The formation energy and mean nearest-neighbour distance given here for 15 crystals that contain silicon come from PBEsol calculations in VASP.

```
crystal        structure  formation energy (eV/atom)  mean nearest-neighbour distance (Å)
Si3Ge3Sn2           P3m1                        0.10                                 2.46
Zr2Hf3Ti2Si5          C2                       −0.48                                 2.72
Si4Sn3C5            P3m1                        0.82                                 2.01
Cs2SiSe4            C2/m                       −0.88                                 2.66
Pd2PtIrSi2Ge2         Pm                       −0.59                                 2.43
SiGe                Ama2                        0.01                                 2.38
CoW3Si8             Immm                       −0.35                                 2.54
Si3Bi5             Pm-3m                        0.39                                 3.00
Si6GeSn5              Cm                        0.20                                 2.46
Si6Ge2Sn3C            P3                        0.19                                 2.25
Y2WSiO8              I-4                       −3.08                                 1.83
LaCeFe2Si2          P4mm                       −0.64                                 2.51
Ni2Pt2SiGe          P3m1                       −0.45                                 2.36
Ta4V6SiPb          P-3m1                       −0.10                                 2.59
ZrSiGe              F222                       −0.64                                 2.68
```

Knowing the mean nearest-neighbour distance says little here about the formation energy.